**The density, shear modulus, minimum optical phonon frequency and lattice parameter a of crystals with the Heusler structure**

My calculations with MACE-MPA-0 in MACE 0.3.16 gave the density, shear modulus, minimum optical phonon frequency and lattice parameter a of the 13 crystals with the Heusler structure shown in the table.

| crystal | density (g/cm³) | shear modulus (GPa) | min. optical phonon at Γ (cm⁻¹) | a (Å) |
|---|---|---|---|---|
| LiGa2Ag | 6.3 | 9.01 | 104.5 | 6.460 |
| GdLuIn2 | 8.8 | 11.27 | 73.7 | 7.514 |
| Li2LuMg | 4.0 | 15.20 | 130.4 | 7.087 |
| Mg2CdAu | 7.7 | 16.76 | 59.9 | 6.749 |
| NbAlMo2 | 8.0 | 17.28 | 47.5 | 6.383 |
| Li2LaGa | 4.6 | 27.40 | 101.8 | 6.871 |
| CdCo2Hg | 11.4 | 32.23 | 105.8 | 6.300 |
| VAlCo2 | 6.8 | 49.82 | 195.2 | 5.747 |
| LiCo2Sn | 7.6 | 52.13 | 168.1 | 5.960 |
| HfVMn2 | 10.3 | 65.45 | 208.7 | 6.028 |
| MnInCo2 | 8.7 | 65.67 | 188.2 | 6.023 |
| LiAl2Co | 4.0 | 70.64 | 172.7 | 5.836 |
| AlRu2Mo | 9.4 | 72.44 | 107.0 | 6.114 |

The shear modulus ranges from 9.01 GPa for LiGa2Ag to 72.44 GPa for AlRu2Mo. In general I found that a larger lattice parameter a goes together with a lower shear modulus, but not in every case. For AlRu2Mo and VAlCo2, the relation is reversed. The lattice parameter a of AlRu2Mo is larger (6.114 Å against 5.747 Å), but its shear modulus is higher (72.44 GPa against 49.82 GPa). I split the table into the 5 crystals that contain cobalt and the rest. The first group has a mean shear modulus of 54.10 GPa, the second one of 29.35 GPa.